This table holds 16 crystals of space group P-6m2. Each row gives the density, effective hole mass, formation energy and band gap, calculated with r2SCAN in the unnamed plane-wave code.

| crystal | density (g/cm³) | hole mass (mₑ) | formation energy (eV/atom) | band gap (eV) |
|---|---|---|---|---|
| K2ZnCdP2 | 3.4 | 0.187 | -0.499 | 0.6 |
| Pb4Se3S | 6.5 | 0.275 | -0.559 | 1.5 |
| YAlN2 | 4.3 | 0.291 | -1.225 | 0.8 |
| Pb6SeS5 | 6.2 | 0.299 | -0.585 | 1.6 |
| Y2BeAs2Te | 4.3 | 0.335 | -1.079 | 1.2 |
| La2BeSb2Te | 4.7 | 0.472 | -0.828 | 0.9 |
| La2BeAs2Te | 4.6 | 0.497 | -1.150 | 1.6 |
| NaBiS2 | 4.1 | 0.798 | -0.527 | 1.8 |
| LaScIn2O6 | 5.8 | 0.884 | -2.490 | 1.7 |
| Sc2AlBiO6 | 5.4 | 0.896 | -2.749 | 2.3 |
| Sc2AlGaO6 | 4.4 | 1.193 | -3.266 | 3.9 |
| Y2GaInO6 | 5.7 | 1.228 | -2.908 | 2.9 |
| LuSc2AlO6 | 5.4 | 1.308 | -3.548 | 4.0 |
| NaLiSe2 | 3.5 | 1.341 | -0.977 | 0.7 |
| LaScO3 | 4.1 | 1.550 | -3.442 | 2.0 |
| LaLuO3 | 6.0 | 1.811 | -3.485 | 2.2 |

LaLuO3 has the largest effective hole mass in the table, at 1.811 mₑ. K2ZnCdP2 has the smallest, at 0.187 mₑ. Crystals with a larger effective hole mass mostly have a lower formation energy. An exception is NaBiS2 against YAlN2. Its effective hole mass is larger (0.798 mₑ against 0.291 mₑ), yet its formation energy is higher (-0.527 eV/atom against -1.225 eV/atom). The mean effective hole mass is 1.267 mₑ for the 7 crystals that contain oxygen and 0.499 mₑ for all others.

These calculations do not show whether all of these crystals can be made. Some of them exist only on paper.